We report the maximum atomic spin moment, density of states near the Fermi level and substitution energy of 9 point defects in crystals that contain rhodium. The values were obtained from r2SCAN calculations in the unnamed code.

```json
[
  {"crystal": "MnAl2FeRh4", "crystal structure": "P4/mmm", "defect": "Zn-doped, cell of 32 atoms", "max. spin moment of an atom (μB)": 3.9, "DOS within 0.4 eV of the Fermi level (states/eV per atom)": 0.22, "substitution energy (eV)": 1.639},
  {"crystal": "Rh3Si2", "crystal structure": "P-3m1", "defect": "Fe-doped, cell of 30 atoms", "max. spin moment of an atom (μB)": 2.0, "DOS within 0.4 eV of the Fermi level (states/eV per atom)": 0.24, "substitution energy (eV)": 1.424},
  {"crystal": "Rh2WO6", "crystal structure": "P4_2/mnm", "defect": "Cr-doped, cell of 36 atoms", "max. spin moment of an atom (μB)": 2.0, "DOS within 0.4 eV of the Fermi level (states/eV per atom)": 0.25, "substitution energy (eV)": 1.579},
  {"crystal": "TaAl5Rh4", "crystal structure": "P4/mmm", "defect": "Co-doped, cell of 40 atoms", "max. spin moment of an atom (μB)": 2.1, "DOS within 0.4 eV of the Fermi level (states/eV per atom)": 0.29, "substitution energy (eV)": 2.209},
  {"crystal": "CuRh2Si", "crystal structure": "Heusler", "defect": "Mn-doped, cell of 32 atoms", "max. spin moment of an atom (μB)": 3.9, "DOS within 0.4 eV of the Fermi level (states/eV per atom)": 0.37, "substitution energy (eV)": -0.757},
  {"crystal": "MnRhSb", "crystal structure": "half-Heusler", "defect": "Si-doped, cell of 24 atoms", "max. spin moment of an atom (μB)": 4.2, "DOS within 0.4 eV of the Fermi level (states/eV per atom)": 0.58, "substitution energy (eV)": 0.464},
  {"crystal": "Ti2Rh", "crystal structure": "I4/mmm", "defect": "Mn-doped, cell of 27 atoms", "max. spin moment of an atom (μB)": 3.7, "DOS within 0.4 eV of the Fermi level (states/eV per atom)": 0.60, "substitution energy (eV)": 0.697},
  {"crystal": "CrRh3", "crystal structure": "Cu3Au type", "defect": "Mo-doped, cell of 32 atoms", "max. spin moment of an atom (μB)": 2.9, "DOS within 0.4 eV of the Fermi level (states/eV per atom)": 0.99, "substitution energy (eV)": -0.421},
  {"crystal": "Rh", "crystal structure": "fcc", "defect": "Gd-doped, cell of 27 atoms", "max. spin moment of an atom (μB)": 7.0, "DOS within 0.4 eV of the Fermi level (states/eV per atom)": 1.35, "substitution energy (eV)": -0.466}
]
```

Co-doped TaAl5Rh4 shows the highest substitution energy, 2.209 eV. At the other end, Mn-doped CuRh2Si has the lowest substitution energy, −0.757 eV. A higher substitution energy generally goes with a lower density of states near the Fermi level, although not in every case. Co-doped TaAl5Rh4 and Fe-doped Rh3Si2 run against this tendency. Co-doped TaAl5Rh4 has the higher substitution energy of the two (2.209 eV against 1.424 eV), yet its density of states near the Fermi level is higher (0.29 states/eV per atom against 0.24 states/eV per atom). The defects considered are neutral. Defect energies are given for atoms exchanged with the pure elements.